### Calculated substitution energy, maximum gap near the Fermi level and distance to the site's neighbours for niobium-doped crystals that contain oxygen

Using VASP and PBEsol, the substitution energy, maximum gap near the Fermi level and distance to the site's neighbours were calculated for 8 niobium-doped crystals that contain oxygen, as listed in the table below.

```
crystal     crystal structure                                                             defect  substitution energy (eV)  max. gap near the Fermi level (eV)  mean distance to neighbours (Å)
ZrHf3O8                  Amm2                                         Nb-doped, cell of 24 atoms                       3.6                                3.40                           2.0020
ScTa2AlO8                Imm2                                         Nb-doped, cell of 36 atoms                       0.6                                2.52                           1.9933
TiO2                 I4_1/amd                                         Nb-doped, cell of 30 atoms                       1.2                                2.20                           1.9725
Ta2O5                    Cmmm                                         Nb-doped, cell of 28 atoms                       0.5                                2.00                           1.9935
BaSr2Ti3O9              P-3m1                                         Nb-doped, cell of 30 atoms                       1.0                                1.99                           1.9823
WO3                    P4/nmm  Nb-doped, −1% biaxial strain in the (001) plane, cell of 32 atoms                       0.1                                0.81                           1.9100
WSnO5                  Pmc2_1                                         Nb-doped, cell of 28 atoms                      -4.7                                0.54                           1.9922
WMoO6                    Cmcm                                         Nb-doped, cell of 32 atoms                       0.0                                0.48                           1.9305
```

Nb-doped ZrHf3O8 has the largest distance to the site's neighbours in the table, at 2.0020 Å, and Nb-doped WO3 the smallest, at 1.9100 Å. A larger distance to the site's neighbours tends to come with a larger maximum gap near the Fermi level in this table. Nb-doped WSnO5 and Nb-doped TiO2 go against this: Nb-doped WSnO5 has a distance to the site's neighbours of 1.9922 Å and Nb-doped TiO2 one of 1.9725 Å, but the maximum gap near the Fermi level is 0.54 eV for Nb-doped WSnO5 and 2.20 eV for Nb-doped TiO2, so that of Nb-doped WSnO5 is smaller. For the 3 crystals that contain tungsten, the mean distance to the site's neighbours is 1.9442 Å, while the other crystals average 1.9887 Å. Although the distance to the site's neighbours is almost the same for Nb-doped Ta2O5 and Nb-doped WSnO5, at 1.9935 Å and 1.9922 Å, the maximum gap near the Fermi level differs clearly: 2.00 eV against 0.54 eV.